Calculations with SCAN in GPAW give the Fermi velocity and density of states near the Fermi level of the 11 crystals of three elements shown in the table. All structures had been relaxed with PBE before these calculations were made. The mean atomic mass follows from the formula alone and is not computed.

\begin{tabular}{lrrrr}
\hline
crystal & structure & mean atomic mass (u) & mean Fermi velocity (×10⁵ m/s) & DOS within 0.2 eV of the Fermi level (states/eV per atom) \\
\hline
Fe2PI & P-6m2 & 67.4 & 2.3 & 1.177 \\
V2SeS & P-6m2 & 53.2 & 3.2 & 0.465 \\
TaCo2Ru & P4/mmm & 100.0 & 3.4 & 0.869 \\
Co2IrRu & P4/mmm & 102.8 & 3.6 & 1.223 \\
GaSbAs2 & P-4m2 & 85.3 & 5.0 & 0.433 \\
TaNbMo2 & P2/m & 116.4 & 6.1 & 0.656 \\
Sc2PdPt & Heusler & 97.9 & 6.6 & 0.566 \\
GaAlAs2 & P4/mmm & 61.6 & 6.7 & 0.504 \\
TaNbC2 & R-3m & 74.5 & 7.7 & 0.337 \\
Al2CuRh & Heusler & 55.1 & 8.8 & 0.343 \\
Al2CuAg & Heusler & 56.3 & 9.2 & 0.373 \\
\hline
\end{tabular}

A higher Fermi velocity mostly goes with a lower density of states near the Fermi level in this table. Compare TaNbMo2 and V2SeS: the Fermi velocity is 6.1 ×10⁵ m/s for TaNbMo2 and 3.2 ×10⁵ m/s for V2SeS, so TaNbMo2 has the higher Fermi velocity. Its density of states near the Fermi level, however, is higher: 0.656 states/eV per atom against 0.465 states/eV per atom.